We calculate the mean nearest-neighbour distance and density of states near the Fermi level of 14 crystals that contain copper with PBEsol, using GPAW, and collect the results in the table below.

| crystal | mean nearest-neighbour distance (Å) | DOS within 0.2 eV of the Fermi level (states/eV per atom) |
|---|---|---|
| NiCu2Ru (P4/mmm) | 2.51 | 1.4 |
| AlCuAg2 (I-4m2) | 2.73 | 0.3 |
| CuAuO2 (R-3m) | 1.90 | 0.5 |
| CoCu3 (P4/mmm) | 2.47 | 0.7 |
| Al3Cu5 (Cmmm) | 2.53 | 0.2 |
| NiCuCl4 (Cmmm) | 2.31 | 0.6 |
| Zr2Hf2CuAu (C2/m) | 2.87 | 0.6 |
| Ti3Ga2Cu3B (Amm2) | 2.38 | 0.7 |
| CoCu3 (Pmmm) | 2.46 | 0.8 |
| AlCoCuRu (F-43m) | 2.51 | 1.2 |
| CuSiP2 (I-42d) | 2.25 | 0.5 |
| Cu3Sb2P4 (P-43m) | 2.48 | 0.5 |
| Ti2CuRu (P4mm) | 2.56 | 0.9 |
| Al2Cu (Cmmm) | 2.69 | 0.4 |

NiCu2Ru gives the highest density of states near the Fermi level, 1.4 states/eV per atom. At the other end, Al3Cu5 gives 0.2 states/eV per atom. In this table the density of states near the Fermi level and the mean nearest-neighbour distance show no clear relation.